The table lists the density of states near the Fermi level and work function of 9 films that contain niobium. We calculate all values with optB88-vdW in VASP 6.6.1. A preceding relaxation with PBE provides the crystal structures used here.

```
crystal          crystal structure                     film  DOS within 0.2 eV of the Fermi level (states/eV per atom)  work function (eV)
NbW2Mo4(001)                     –  10 Å, Nb at the surface                                                       0.88               3.733
TaNbC(11-20)                  P3m1                    4.7 Å                                                       0.87               3.793
NbN(10-10)               NiAs type                   10.3 Å                                                       0.52               3.996
NbMo(100)                     Cmmm                    9.7 Å                                                       1.31               4.050
Ta4Nb2V3C9(001)                  –  14 Å, Nb at the surface                                                       0.59               4.059
TaNbN2(11-20)                P-6m2                    8.9 Å                                                       0.37               4.275
Nb2SiC(110)                 P4/mmm                    4.8 Å                                                       0.53               4.744
Nb2AsP(010)                   Imm2                    6.9 Å                                                       0.61               4.854
TaNb(010)                     Cmme                    9.4 Å                                                       1.42               4.856
```

In this set, the density of states near the Fermi level does not follow the work function in any evident way. NbMo(100) and Ta4Nb2V3C9(001) have nearly the same work function (4.050 eV and 4.059 eV) but clearly different density of states near the Fermi level (1.31 states/eV per atom and 0.59 states/eV per atom).